Calculated volume per atom and formation energy of crystals that contain vanadium

We report here the volume per atom and formation energy of 8 crystals that contain vanadium, as calculated at the PET-OMat-S+D3(BJ) level in UPET. Unlike the other columns, the mean atomic mass is obtained from the formula rather than from the calculations.

| crystal | volume per atom (Å³) | mean atomic mass (u) | formation energy (eV/atom) |
|---|---|---|---|
| VCoSi (half-Heusler) | 12.854 | 46.0 | −0.5579 |
| VInC2 (P6_3mc) | 13.788 | 47.4 | 0.7122 |
| HfVCl8 (P2) | 25.759 | 51.3 | −1.7588 |
| ZrHfVS6 (P3m1) | 19.995 | 57.0 | −1.3807 |
| VReMo2S8 (Imm2) | 17.177 | 57.1 | −0.9521 |
| VFeSb (half-Heusler) | 15.600 | 76.2 | −0.2382 |
| Cs2V2I3Br3 (P-6m2) | 35.505 | 98.8 | −1.3111 |
| Cs2V2I3Br3 (P-3m1) | 35.246 | 98.8 | −1.3156 |

Crystals with a larger volume per atom generally have a higher mean atomic mass as well. HfVCl8 and VFeSb depart from this pattern: with 25.759 Å³ against 15.600 Å³, HfVCl8 has the larger volume per atom, yet its mean atomic mass of 51.3 u is lower than the 76.2 u found for VFeSb. Of the crystals considered, Cs2V2I3Br3 (P-6m2) has the largest volume per atom, at 35.505 Å³, whereas VCoSi, at 12.854 Å³, has the smallest.